**Results for point defects in crystals that contain antimony: distance to the site's neighbours and change in volume per atom**

Below are calculated values of the distance to the site's neighbours and change in volume per atom for 16 point defects in crystals that contain antimony. The method is SevenNet-l3i5, and the program is SevenNet.

| crystal | crystal structure | defect | mean distance to neighbours (Å) | change in volume (%) |
|---|---|---|---|---|
| AlGaSbAs | P3m1 | 25% Si | 2.49 | 0.433 |
| GaIn2Sb3 | Pm | 12.5% Pb | 2.98 | 1.367 |
| GaIn3Sb2As2 | Pm | 25% Sn | 2.95 | 0.468 |
| KSb2 | C2/m | 25% Sr | 3.82 | -3.765 |
| AlIn2Sb3 | P3m1 | 25% Ge | 2.77 | -1.870 |
| KMgSb | P6_3mc | Ge-doped, cell of 24 atoms | 2.58 | -1.226 |
| SrCuSb | P6_3/mmc | Ge-doped, cell of 24 atoms | 2.44 | -1.357 |
| In3SbAsP | P3m1 | Pb-doped, cell of 24 atoms | 2.89 | 1.205 |
| In3Sb2P | P3m1 | 5.56% Ge | 2.67 | -0.757 |
| AlGa2Sb3 | P3m1 | Si-doped, cell of 24 atoms | 2.62 | -0.466 |
| In3Sb2As | Imm2 | 25% S, −0.75% biaxial strain in the (100) plane | 2.71 | -1.822 |
| AlGa2InSb4 | Pmm2 | Ge-doped, cell of 32 atoms | 2.59 | -1.581 |
| AlGa3Sb4 | P-43m | 12.5% Ge | 2.52 | -3.382 |
| In4Sb3As | Amm2 | 25% Cd | 2.78 | -0.955 |
| YSb | zinc blende | Ca-doped, cell of 32 atoms | 3.10 | -2.141 |
| MnPtSb | half-Heusler | 25% Zn | 2.73 | 0.180 |

The distance to the site's neighbours does not follow the change in volume per atom in any clear way in this table.